## Comparing density of states near the Fermi level and Fermi velocity across crystals that contain vanadium

We use SIESTA 5.4.2 with AM05 to calculate the density of states near the Fermi level and Fermi velocity of 6 crystals that contain vanadium. The table shows the results. The calculations use crystal structures that we relax beforehand with r2SCAN.

```
crystal  structure  DOS within 0.2 eV of the Fermi level (states/eV per atom)  mean Fermi velocity (×10⁵ m/s)
NbVSi         P3m1                                                      0.613                             4.5
VGaS2         R-3m                                                      0.507                             4.3
VGaSe2        R-3m                                                      0.590                             4.1
NbVB          P3m1                                                      0.784                             3.2
VGaO2         R-3m                                                      0.663                             3.0
NbVC          P3m1                                                      0.580                             2.3
```

The density of states near the Fermi level ranges from 0.507 states/eV per atom for VGaS2 up to 0.784 states/eV per atom for NbVB. The Fermi velocity does not follow the density of states near the Fermi level in any clear way here. The series VGaO2 0.663 states/eV per atom, VGaS2 0.507 states/eV per atom, VGaSe2 0.590 states/eV per atom replaces one element by the next one down its group, yet the density of states near the Fermi level does not change in one direction throughout.